Below, the table shows the surface energy, work function and mean nearest-neighbour distance of 10 films with (11-20) faces, as we calculate them with PBE in VASP.

| crystal | crystal structure | film | surface energy (J/m²) | work function (eV) | mean nearest-neighbour distance (Å) |
|---|---|---|---|---|---|
| VN(11-20) | P6_3/mmc | 6.9 Å | 2.77 | 3.787 | 1.9587 |
| NbSiC2(11-20) | R3m | 9.6 Å | 1.66 | 3.939 | 1.9164 |
| TiMoN2(11-20) | P-6m2 | 5.8 Å | 2.05 | 3.980 | 2.0168 |
| Bi(11-20) | R-3m | 9.2 Å | 0.31 | 4.064 | 3.0668 |
| AlNiCu(11-20) | P3m1 | 5.4 Å | 1.42 | 4.241 | 2.4049 |
| MnCrTe2(11-20) | P-3m1 | 6.3 Å | 0.55 | 4.310 | 2.7140 |
| NiAuSb2(11-20) | P-3m1 | 8.4 Å | 0.58 | 4.555 | 2.5946 |
| PtSb(11-20) | NiAs type | 8.5 Å | 0.62 | 4.626 | 2.6908 |
| CuPt(11-20) | R-3m | 9.6 Å | 1.84 | 4.847 | 2.6162 |
| CrSb(11-20) | NiAs type | 4.0 Å | 0.74 | 5.080 | 2.7033 |

The surface energy and the mean nearest-neighbour distance mostly move in opposite directions: a higher surface energy usually comes with a smaller mean nearest-neighbour distance. The trend breaks for TiMoN2(11-20) and NbSiC2(11-20). Although the surface energy of TiMoN2(11-20) is higher (2.05 J/m², compared with 1.66 J/m² for NbSiC2(11-20)), the mean nearest-neighbour distance of TiMoN2(11-20) is larger (2.0168 Å, compared with 1.9164 Å). At 3.0668 Å, the mean nearest-neighbour distance of Bi(11-20) is the largest mean nearest-neighbour distance in the table. The smallest mean nearest-neighbour distance belongs to NbSiC2(11-20), with 1.9164 Å.